Calculated mean nearest-neighbour distance, maximum zone-centre phonon frequency without LO shift and minimum optical phonon frequency of crystals that contain scandium

For 9 crystals that contain scandium I computed the mean nearest-neighbour distance, maximum zone-centre phonon frequency without LO shift and minimum optical phonon frequency with SevenNet-l3i5 in SevenNet. The table gives the results.

```
crystal      structure  mean nearest-neighbour distance (Å)  max. phonon at Γ, no LO shift (cm⁻¹)  min. optical phonon at Γ (cm⁻¹)
Sc2ZnSi         P4/mmm                               2.8398                                255.34                              103
ScTaPb2Se6       Fm-3m                               2.7733                                282.48                              -91
Sc2GaInS6        P-3m1                               2.5447                                390.26                              -83
Ce2LuScO6         P3m1                               2.2273                                487.73                               55
Sc2Ni2N3Cl3      P-6m2                               2.1241                                500.40                             -198
ScPb2SbO6        Fm-3m                               2.1868                                764.23                             -125
YScAl2O6         I-42m                               1.9556                                767.64                             -231
ScAlBi2O6       P4/mmm                               2.0773                                777.91                             -219
LaMgScO4          I4mm                               1.9935                                791.06                             -215
```

LaMgScO4 has the highest maximum zone-centre phonon frequency without LO shift in the table (791.06 cm⁻¹), and Sc2ZnSi has the lowest maximum zone-centre phonon frequency without LO shift (255.34 cm⁻¹). Broadly, the mean nearest-neighbour distance falls as the maximum zone-centre phonon frequency without LO shift rises across the table, though not in every case. Compared with Sc2Ni2N3Cl3, ScPb2SbO6 has a higher maximum zone-centre phonon frequency without LO shift (764.23 cm⁻¹ against 500.40 cm⁻¹) and still a mean nearest-neighbour distance that is larger (2.1868 Å against 2.1241 Å). Taking the 5 crystals that contain oxygen separately, I get a mean maximum zone-centre phonon frequency without LO shift of 717.71 cm⁻¹. The other crystals average 357.12 cm⁻¹. In the table, a negative phonon frequency stands for an imaginary one. Where one appears, the structure is not stable in this form. These calculations do not show whether all of these crystals can be made, and some of them exist only on paper.